### Crystals that contain selenium: density, band gap and volume per atom

For 13 crystals that contain selenium we list here the density, band gap and volume per atom, which were obtained from calculations with r2SCAN+D3(BJ), carried out in the unnamed code. Unlike the other columns, the mean atomic mass requires no calculation of this kind, since it is fixed by the formula alone.

| crystal | density (g/cm³) | band gap (eV) | mean atomic mass (u) | volume per atom (Å³) |
|---|---|---|---|---|
| Ge2SeS3 (C2) | 3.6 | 2.46 | 53 | 24.310 |
| Mg2AsPSe6 (R3) | 4.3 | 1.96 | 63 | 24.234 |
| MgAsSe3 (R-3) | 4.5 | 1.77 | 67 | 24.699 |
| In2Se3 (Cmc2_1) | 5.7 | 1.02 | 93 | 27.260 |
| Se2C (C222_1) | 4.6 | 0.97 | 57 | 20.465 |
| GaIn5Se6 (Cm) | 5.4 | 0.88 | 93 | 28.705 |
| Zr3Se5S (Cm) | 5.1 | 0.70 | 78 | 25.105 |
| Ga2CuAgSe4 (I-4) | 5.7 | 0.64 | 78 | 22.924 |
| ZrHfSe6 (P-1) | 6.5 | 0.58 | 93 | 23.766 |
| HfTaTe2Se2 (Cm) | 8.2 | 0.00 | 129 | 26.148 |
| TiNbSe (P4/nmm) | 6.7 | 0.00 | 73 | 18.286 |
| H4SeC9N2 (C2/m) | 2.2 | 0.00 | 14 | 10.472 |
| VPtSe3S (P3m1) | 7.1 | 0.00 | 86 | 20.108 |

Of the crystals listed, HfTaTe2Se2 has the highest density, 8.2 g/cm³, and H4SeC9N2 the lowest, at 2.2 g/cm³. A tendency can be seen between the two properties, in that a higher density usually comes with a higher mean atomic mass.

Compare TiNbSe and GaIn5Se6. Although the density of TiNbSe is higher (6.7 g/cm³ against 5.4 g/cm³), its mean atomic mass (73 u) is lower than the 93 u of GaIn5Se6. That GaIn5Se6 is less dense than TiNbSe despite its heavier atoms follows from the room those atoms occupy. The volume per atom is 28.705 Å³ for GaIn5Se6, compared with 18.286 Å³ for TiNbSe, and because density equals mean atomic mass over volume per atom, this is the whole reason.